The table lists the degree of spin polarisation near the Fermi level and maximum atomic spin moment of 6 crystals that contain carbon, calculated with LDA in GPAW. The geometries used here were relaxed with PBEsol beforehand. The mean atomic mass column is derived from the formula, not computed.

```
crystal    structure  degree of spin polarisation (%)  mean atomic mass (u)  max. spin moment of an atom (μB)
CrW2CN2         Imm2                            25.95                  76.6                              2.10
Nb2CrCN2        Imm2                             4.53                  46.3                              1.64
NbCrCN           R3m                            37.33                  42.7                              1.55
TiCrCN           R3m                            40.22                  31.5                              0.76
ZrTi2CrC4       C2/m                            27.04                  35.9                              0.72
CrW2As2C        Amm2                            12.76                  96.9                              0.41
```

Of all entries, TiCrCN has the highest degree of spin polarisation near the Fermi level (40.22 %) and Nb2CrCN2 the lowest degree of spin polarisation near the Fermi level (4.53 %). On the whole, the mean atomic mass is lower where the degree of spin polarisation near the Fermi level is higher. CrW2CN2 goes against this: its degree of spin polarisation near the Fermi level is higher than that of Nb2CrCN2 (25.95 % against 4.53 %), yet its mean atomic mass is higher (76.6 u against 46.3 u).